Calculations with SevenNet-l3i5+D3(BJ) in SevenNet 0.13.0 gave the maximum zone-centre phonon frequency without LO shift and lattice parameter a of 14 crystals of space group I-42m, which are listed here.

| crystal | max. phonon at Γ, no LO shift (cm⁻¹) | a (Å) |
|---|---|---|
| CdAu2GeSe4 | 216 | 6.002 |
| CdCu2GeSe4 | 259 | 5.769 |
| ZnAg2SnS4 | 324 | 5.470 |
| NaLaPb2O6 | 586 | 5.829 |
| Zr3HfO8 | 686 | 5.109 |
| LaScAl2O6 | 740 | 5.212 |
| NaLaSn2O6 | 742 | 5.635 |
| ScAl2BiO6 | 755 | 5.170 |
| YScAl2O6 | 782 | 5.147 |
| NaLaZr2O6 | 804 | 5.720 |
| NaLaTi2O6 | 813 | 5.428 |
| NaLaHf2O6 | 818 | 5.664 |
| LuY2ScO6 | 859 | 5.859 |
| LuScIn2O6 | 901 | 5.703 |

Of the crystals listed, LuScIn2O6 has the highest maximum zone-centre phonon frequency without LO shift (901 cm⁻¹) and CdAu2GeSe4 the lowest maximum zone-centre phonon frequency without LO shift (216 cm⁻¹). No consistent relation between the lattice parameter a and the maximum zone-centre phonon frequency without LO shift is apparent here. In the series NaLaTi2O6 813 cm⁻¹, NaLaZr2O6 804 cm⁻¹, NaLaHf2O6 818 cm⁻¹, one element is replaced by the next one down its group, but the maximum zone-centre phonon frequency without LO shift neither rises nor falls throughout.